# Lattice parameter a and maximum atomic spin moment: calculated values for crystals of the Cu3Au type

For 10 crystals of the Cu3Au type, the lattice parameter a and maximum atomic spin moment were calculated with PBEsol in VASP. The results are listed in the table below.

| crystal | a (Å) | max. spin moment of an atom (μB) |
|---|---|---|
| InNi3 | 3.68 | 0.230 |
| Co3Ni | 3.46 | 1.648 |
| Mn3Sb | 3.76 | 1.976 |
| Ti3Mn | 3.93 | 2.172 |
| Fe3Sb | 3.76 | 2.337 |
| Fe3Au | 3.70 | 2.502 |
| NdPt3 | 4.10 | 2.693 |
| FeAg3 | 3.98 | 2.978 |
| GdPt3 | 4.08 | 6.787 |
| GdIn3 | 4.58 | 6.789 |

There is a general tendency for the maximum atomic spin moment to be larger where the lattice parameter a is larger. The tendency does not hold for Ti3Mn and Fe3Au. The lattice parameter a of Ti3Mn, 3.93 Å, is larger than that of Fe3Au, 3.70 Å, but its maximum atomic spin moment, 2.172 μB, is smaller than the 2.502 μB of Fe3Au.

NdPt3 and GdPt3 have nearly the same lattice parameter a (4.10 Å and 4.08 Å) but clearly different maximum atomic spin moments (2.693 μB and 6.787 μB). The maximum atomic spin moment is largest for GdIn3 (6.789 μB) and smallest for InNi3 (0.230 μB).